**The density and mean nearest-neighbour distance of crystals that contain antimony**

This table brings together 13 crystals that contain antimony and reports their density and mean nearest-neighbour distance, which we compute with PET-OMat-S+D3(BJ) in UPET. We derive the mean atomic mass from the formula rather than from the calculations.

```
crystal	structure	mean atomic mass (u)	density (g/cm³)	mean nearest-neighbour distance (Å)
Bi2Sb2Te2Se3S	Pm	119	6.86	2.8514
Sb2SeSI2	Pmc2_1	101	5.64	2.7667
GaSbTeSe2	R3m	95	6.28	2.7353
Sb3AsTe3Se3	Cm	106	6.18	2.6977
BiSbS3	C2/m	85	5.90	2.5709
GaIn2SbAs2	Imm2	95	5.53	2.5593
Al2SbAs	P-4m2	63	4.03	2.5291
GaInSbP	P3m1	84	5.16	2.4871
Ga2In2SbP3	Amm2	73	4.87	2.4673
CuSbP2Se6	P-31c	72	5.11	2.3263
BSb	wurtzite	66	6.18	2.2578
B4Sb3P	P-43m	55	5.70	2.1008
InNi2SbO6	R3	45	6.63	2.0288
```

The mean nearest-neighbour distance and the mean atomic mass mostly rise together in this table. Compare Al2SbAs with Ga2In2SbP3: the mean nearest-neighbour distance of Al2SbAs, 2.5291 Å, exceeds that of Ga2In2SbP3, 2.4673 Å, yet the mean atomic mass of Al2SbAs, 63 u, is lower than the 73 u of Ga2In2SbP3. At the top of the range in mean nearest-neighbour distance stands Bi2Sb2Te2Se3S with 2.8514 Å. At the bottom stands InNi2SbO6 with 2.0288 Å. The mean nearest-neighbour distance hardly separates GaIn2SbAs2 from Al2SbAs, at 2.5593 Å and 2.5291 Å, while the mean atomic mass does, at 95 u and 63 u.